# Results for point defects in crystals that contain selenium: substitution energy, change in volume per atom and distance to the site's neighbours

Listed below are 20 point defects in crystals that contain selenium with their substitution energy, change in volume per atom and distance to the site's neighbours. All values were calculated with r2SCAN, using the unnamed code.

<table>
<tr><th>crystal</th><th>crystal structure</th><th>defect</th><th>substitution energy (eV)</th><th>change in volume (%)</th><th>mean distance to neighbours (Å)</th></tr>
<tr><td>Mg2GaCuSe4</td><td>I-42m</td><td>I-doped, cell of 40 atoms</td><td>1.7</td><td>2.42</td><td>2.8462</td></tr>
<tr><td>Cd5Te2SeS2</td><td>R3m</td><td>Cl-doped, cell of 30 atoms</td><td>0.5</td><td>2.20</td><td>2.8575</td></tr>
<tr><td>Sc2SeO2</td><td>I4/mmm</td><td>I-doped, cell of 25 atoms</td><td>1.3</td><td>2.15</td><td>3.3952</td></tr>
<tr><td>Hg4TeSe3</td><td>P3m1</td><td>Bi-doped, cell of 32 atoms</td><td>0.8</td><td>2.15</td><td>2.9751</td></tr>
<tr><td>AlCuSiSe4</td><td>Ama2</td><td>Ag-doped, cell of 42 atoms</td><td>0.4</td><td>1.49</td><td>2.5913</td></tr>
<tr><td>Ti5Se4</td><td>I4/m</td><td>Hf-doped, cell of 27 atoms</td><td>0.3</td><td>1.25</td><td>2.7318</td></tr>
<tr><td>Ga2Se2S</td><td>Imm2</td><td>Te-doped, cell of 45 atoms</td><td>0.7</td><td>1.20</td><td>2.6127</td></tr>
<tr><td>Ag2HgSiSe2S2</td><td>C2</td><td>Sb-doped, cell of 32 atoms</td><td>1.5</td><td>0.93</td><td>2.5644</td></tr>
<tr><td>Ga2Se3</td><td>Cc</td><td>Cd-doped, cell of 50 atoms</td><td>1.0</td><td>0.59</td><td>2.6372</td></tr>
<tr><td>BaScCuSe3</td><td>Cmcm</td><td>Cl-doped, cell of 36 atoms</td><td>0.3</td><td>0.16</td><td>2.8311</td></tr>
<tr><td>Mg2CdSeS2</td><td>Cmc2_1</td><td>Au-doped, cell of 36 atoms</td><td>4.4</td><td>0.01</td><td>2.5753</td></tr>
<tr><td>BeCd5Se3S3</td><td>P3m1</td><td>P-doped, cell of 48 atoms</td><td>2.4</td><td>-0.02</td><td>2.4974</td></tr>
<tr><td>Zn4SeS3</td><td>R3m</td><td>Cu-doped, cell of 32 atoms</td><td>1.9</td><td>-0.67</td><td>2.3121</td></tr>
<tr><td>GaCuSe2</td><td>I-42d</td><td>S-doped, cell of 32 atoms</td><td>-0.3</td><td>-0.98</td><td>2.3045</td></tr>
<tr><td>PdSe2</td><td>Pa-3</td><td>Rh-doped, cell of 24 atoms</td><td>-0.6</td><td>-1.04</td><td>2.5294</td></tr>
<tr><td>Ge2Sn4Te3Se3</td><td>Pm</td><td>Sb-doped, cell of 24 atoms</td><td>0.6</td><td>-1.72</td><td>3.0172</td></tr>
<tr><td>Cu3BiSe4</td><td>I-42m</td><td>W-doped, cell of 32 atoms</td><td>0.4</td><td>-1.85</td><td>2.3743</td></tr>
<tr><td>In2Ni3Se2</td><td>R-3m</td><td>N-doped, cell of 28 atoms</td><td>1.5</td><td>-2.70</td><td>1.8472</td></tr>
<tr><td>Cu2ZnSnSe4</td><td>I-42m</td><td>O-doped, cell of 32 atoms</td><td>-0.4</td><td>-3.52</td><td>2.0884</td></tr>
<tr><td>Ge2SnTe2Se</td><td>Cm</td><td>P-doped, cell of 24 atoms</td><td>0.7</td><td>-4.21</td><td>2.8609</td></tr>
</table>

The substitution energy ranges from -0.6 eV for Rh-doped PdSe2 to 4.4 eV for Au-doped Mg2CdSeS2. In this set, the substitution energy does not follow the change in volume per atom in any clear way. Mean substitution energy: 2.4 eV for the 3 crystals that contain cadmium, 0.7 eV for the rest.

The defects are neutral. Their energies are for atoms exchanged with the pure elements.